# Calculated lattice parameter b and net spin moment per atom of crystals of space group Pnma that contain tin

The table below holds 8 crystals of space group Pnma that contain tin. Its columns give the lattice parameter b and net spin moment per atom. The values come from calculations with PBE+U in VASP 6.6.1.

| crystal | b (Å) | net moment per atom (μB) |
|---|---|---|
| GdMgSn | 4.56 | 2.55 |
| GdRuSn | 4.80 | 2.41 |
| EuPdSn | 4.77 | 2.39 |
| GdIrSn | 4.59 | 2.39 |
| MgCoSnO4 | 6.15 | 0.43 |
| GdCu5Sn | 5.05 | 0.00 |
| MnZnSnO4 | 6.35 | 0.00 |
| KFeSnO4 | 6.03 | 0.00 |

The largest lattice parameter b in the table is that of MnZnSnO4. The smallest is that of GdMgSn. Look at the lattice parameter b and the net spin moment per atom side by side. Where the lattice parameter b is larger, the net spin moment per atom is mostly smaller.

An exception appears with MgCoSnO4 and GdCu5Sn. Of the two, MgCoSnO4 has the larger lattice parameter b: 6.15 Å versus 5.05 Å. Its net spin moment per atom, however, is larger: 0.43 μB versus 0.00 μB. Split the table into two groups. The 3 crystals that contain oxygen average 6.18 Å in lattice parameter b. The rest average 4.75 Å.